For 14 point defects in crystals that contain tungsten, the distance to the site's neighbours, substitution energy and change in volume per atom were calculated with rVV10 using the unnamed code. The results are given in the table below.

| crystal | crystal structure | defect | mean distance to neighbours (Å) | substitution energy (eV) | change in volume (%) |
|---|---|---|---|---|---|
| W4Te7Se | P3m1 | Sb-doped, cell of 36 atoms | 2.991 | 2.70 | 2.7 |
| NbWTeSe3 | P3m1 | Bi-doped, cell of 24 atoms | 2.847 | 2.81 | 5.7 |
| WMo3Te8 | Pmm2 | I-doped, cell of 24 atoms | 2.826 | 0.52 | 0.1 |
| W3MoTe4Se4 | Pm | Ta-doped, cell of 24 atoms | 2.759 | -0.79 | -0.5 |
| WMo3S8 | P-6m2 | Br-doped, cell of 36 atoms | 2.700 | 1.77 | 0.6 |
| WSe2 | P6_3/mmc | Hf-doped, cell of 24 atoms | 2.647 | -0.95 | 1.8 |
| Ta2W2TeS7 | P3m1 | Nb-doped, cell of 48 atoms | 2.629 | -0.87 | 0.5 |
| WS2 | P6_3/mmc | Y-doped, cell of 24 atoms | 2.611 | 0.79 | 4.2 |
| NbW3Se8 | P-6m2 | As-doped, cell of 36 atoms | 2.578 | 1.39 | -0.1 |
| WMo3Te7Se | P3m1 | Cl-doped, cell of 48 atoms | 2.547 | -0.36 | -0.8 |
| NbWSe4 | P-6m2 | V-doped, cell of 24 atoms | 2.546 | -0.34 | 0.0 |
| WTe2 | P6_3/mmc | Cl-doped, cell of 24 atoms | 2.542 | -0.30 | -1.3 |
| W4Se7S | Pm | P-doped, cell of 24 atoms | 2.429 | 1.04 | -0.9 |
| W3MoS8 | P-6m2 | V-doped, cell of 48 atoms | 2.379 | -0.03 | -0.5 |

With 5.7 %, Bi-doped NbWTeSe3 showed the largest change in volume per atom of all entries. At the other end, the change in volume per atom of Cl-doped WTe2 was -1.3 %. The distance to the site's neighbours tended to be larger where the change in volume per atom was larger, with some exceptions. An exception was Y-doped WS2, whose change in volume per atom of 4.2 % exceeded the 0.1 % of I-doped WMo3Te8, while its distance to the site's neighbours of 2.611 Å was smaller than the 2.826 Å of I-doped WMo3Te8. All defects were neutral, and their energies refer to atoms exchanged with the pure elements.